Record of change in volume per atom and distance to the site's neighbours for point defects in crystals that contain gallium

The table below lists the change in volume per atom and distance to the site's neighbours of 12 point defects in crystals that contain gallium, all calculated with PBEsol in VASP.

<table>
<tr><th>crystal</th><th>crystal structure</th><th>defect</th><th>change in volume (%)</th><th>mean distance to neighbours (Å)</th></tr>
<tr><td>AlGaIn3P5</td><td>R3m</td><td>16.7% Pb</td><td>2.20</td><td>2.71</td></tr>
<tr><td>Sc2AlGaO6</td><td>R3</td><td>La-doped, cell of 40 atoms</td><td>1.55</td><td>2.40</td></tr>
<tr><td>GaAlP2</td><td>R3m</td><td>Hg-doped, cell of 32 atoms</td><td>1.02</td><td>2.50</td></tr>
<tr><td>GaIn2N3</td><td>P6_3mc</td><td>O-doped, cell of 36 atoms</td><td>0.51</td><td>2.14</td></tr>
<tr><td>GaB4N5</td><td>R3m</td><td>20% C</td><td>0.48</td><td>1.59</td></tr>
<tr><td>GaTlAsP</td><td>Pmm2</td><td>25% Si</td><td>0.47</td><td>2.38</td></tr>
<tr><td>GaIn4P5</td><td>R3m</td><td>6.67% Si</td><td>0.23</td><td>2.48</td></tr>
<tr><td>Cr2GaC</td><td>P6_3/mmc</td><td>12.5% N</td><td>0.08</td><td>1.93</td></tr>
<tr><td>GaIn4As5</td><td>R3m</td><td>Cd-doped, cell of 30 atoms</td><td>-0.38</td><td>2.60</td></tr>
<tr><td>Ba2TaGaO6</td><td>Fm-3m</td><td>Na-doped, cell of 40 atoms</td><td>-0.80</td><td>2.84</td></tr>
<tr><td>AlGaIn2O6</td><td>P-6m2</td><td>16.7% Mg</td><td>-1.36</td><td>2.13</td></tr>
<tr><td>Al2Ga3As2P3</td><td>Cm</td><td>Ni-doped, cell of 30 atoms</td><td>-1.65</td><td>2.23</td></tr>
</table>

No clear tendency linked the change in volume per atom to the distance to the site's neighbours among these crystals. Although the distance to the site's neighbours was almost equal for O-doped GaIn2N3 and AlGaIn2O6 with 16.7% Mg (2.14 Å, 2.13 Å), the change in volume per atom was 0.51 % for O-doped GaIn2N3 and -1.36 % for AlGaIn2O6 with 16.7% Mg. The largest distance to the site's neighbours in the table was found for Na-doped Ba2TaGaO6, at 2.84 Å. The smallest distance to the site's neighbours was that of GaB4N5 with 20% C, at 1.59 Å.